# Crystals of three elements and their computed density and volume per atom

For 9 crystals of three elements I ran PET-OMAD-S calculations in UPET 0.3.1. The table shows the resulting density and volume per atom. The mean atomic mass isn't a calculated result. It follows directly from the formula.

| crystal | density (g/cm³) | volume per atom (Å³) | mean atomic mass (u) |
|---|---|---|---|
| SnSiO4 (Cc) | 3.395 | 17.18 | 35 |
| LiInO (P4/mmm) | 5.761 | 13.23 | 46 |
| LaCO (C2/m) | 5.424 | 17.03 | 56 |
| Ta2MoB6 (R-3m) | 10.835 | 8.90 | 58 |
| NiPtSi4 (P4/mmm) | 6.984 | 14.51 | 61 |
| Ga3AlAs4 (Cm) | 4.883 | 22.78 | 67 |
| Cu5AgSn2 (Pmm2) | 9.438 | 14.58 | 83 |
| Ru6SiGe2 (P-6) | 10.460 | 13.75 | 87 |
| LiZr2Sb3 (P-4m2) | 6.951 | 22.08 | 92 |

The density ranges from 3.395 g/cm³ for SnSiO4 up to 10.835 g/cm³ for Ta2MoB6. As a rough trend, the entries with a larger volume per atom have a lower density. One case that doesn't fit is Cu5AgSn2 compared with LiInO. The volume per atom of Cu5AgSn2 is 14.58 Å³ and that of LiInO is 13.23 Å³, but the density of Cu5AgSn2 (9.438 g/cm³) is higher than the 5.761 g/cm³ of LiInO. Although Cu5AgSn2 has the larger volume per atom, it is the denser of the two because its atoms are heavier on average: 83 u against 46 u for LiInO.